## Maximum atomic spin moments across crystals that contain chlorine

This section reports the maximum atomic spin moments of 12 crystals that contain chlorine. The values were computed at the PBEsol level using GPAW. The mean atomic mass is not a calculated result. It follows directly from the chemical formula.

| crystal | structure | mean atomic mass (u) | max. spin moment of an atom (μB) |
|---|---|---|---|
| Cs2CuCl4 | I4/mmm | 67.3 | 0.29 |
| Cs2OsBr3Cl3 | Fmm2 | 89.1 | 1.30 |
| Cs3NiCl5 | I4/mcm | 70.5 | 1.40 |
| CsNiCl3 | P6_3/mmc | 59.6 | 1.45 |
| V2Sb2P3Cl3 | Pmm2 | 54.5 | 1.64 |
| Na2Fe3P2Cl2 | C2/c | 38.5 | 2.04 |
| K2ReCl6 | Fm-3m | 53.0 | 2.13 |
| FeNiSbCl | P3m1 | 67.9 | 2.47 |
| Na2Mn3P2Cl2 | C2/c | 38.2 | 2.97 |
| CsMnCl3 | R3m | 58.8 | 4.26 |
| NaLiMn2Cl6 | R3 | 35.3 | 4.32 |
| NaMnCl3 | R-3 | 36.9 | 4.32 |

In general, the maximum atomic spin moment falls as the mean atomic mass rises, though not in every case. The tendency does not hold for FeNiSbCl and V2Sb2P3Cl3: FeNiSbCl has the higher mean atomic mass, 67.9 u against 54.5 u, but a larger maximum atomic spin moment, 2.47 μB against 1.64 μB.

A mean maximum atomic spin moment of 3.97 μB is found for the 4 crystals that contain manganese. The rest of the table gives a mean of 1.59 μB. With mean atomic masses of 67.3 u and 67.9 u, Cs2CuCl4 and FeNiSbCl are close in mean atomic mass. In maximum atomic spin moment they are far apart, at 0.29 μB and 2.47 μB.